Here are 10 crystals of three elements. We calculated their volume per atom, birefringence and band gap with r2SCAN, using the unnamed code.

```
crystal                    volume per atom (Å³)  birefringence, extraordinary less ordinary index  band gap (eV)
ThRb2F6 (P-62m)                          17.339                                              0.03           7.12
SrTiO3 (R3c)                             11.954                                             -0.03           2.48
TiGeO4 (P6_3mc)                          22.538                                              0.00           4.85
Ga2CdO4 (spinel)                         11.412                                              0.00           2.37
CsTaO3 (cubic perovskite)                13.886                                              0.00           2.27
Ga2TeSe2 (I4_1md)                        29.172                                             -0.09           2.12
HfPtSn (half-Heusler)                    21.286                                              0.00           1.05
LaCuO2 (P6_3/mmc)                        18.088                                             -0.13           2.75
Ga2TeS2 (I4_1md)                         26.063                                             -0.08           2.49
Sc3GaO6 (R-3)                            11.634                                             -0.10           4.84
```

In this set of crystals, the volume per atom and the birefringence don't show a clear connection. For the birefringence, the two ends are ThRb2F6 at 0.03 and LaCuO2 at -0.13.